The workflow computed change in volume per atom and distance to the site's neighbours for 10 tungsten-doped crystals. It used PET-OMAD-S as the method and UPET 0.3.1 as the program. The results are collected in the following table.

| crystal | crystal structure | defect | change in volume (%) | mean distance to neighbours (Å) |
|---|---|---|---|---|
| Sc7P3 | P6_3mc | W-doped, cell of 40 atoms | -1.46 | 2.5533 |
| ZrTi3Si4 | Pm | W-doped, cell of 32 atoms | -1.76 | 2.6188 |
| Ti3TaSi4 | Pmmm | W-doped, cell of 32 atoms | 0.03 | 2.7476 |
| VB2 | P6/mmm | W-doped, cell of 24 atoms | 1.66 | 2.3182 |
| Ba2Nb5O9 | P4/mmm | W-doped, cell of 32 atoms | -0.66 | 2.0612 |
| IrMo3 | P4_2/mmc | W-doped, −1.2% biaxial strain in the (001) plane, cell of 32 atoms | 0.11 | 2.8539 |
| TaNbAl12Mo2 | Pmmm | W-doped, cell of 32 atoms | -0.09 | 2.7763 |
| Sc6InCd | P-6m2 | W-doped, cell of 24 atoms | -2.17 | 3.0535 |
| HfTiTa2Nb2C6 | P3m1 | W-doped, cell of 48 atoms | -0.75 | 2.2209 |
| ZrTa2C3 | P-3m1 | W-doped, cell of 24 atoms | -0.57 | 2.2183 |

Knowing the change in volume per atom of a crystal in this table says little about its distance to the site's neighbours. Of all crystals in the table, W-doped Sc6InCd has the largest distance to the site's neighbours, with 3.0535 Å. W-doped Ba2Nb5O9 has the smallest, with 2.0612 Å.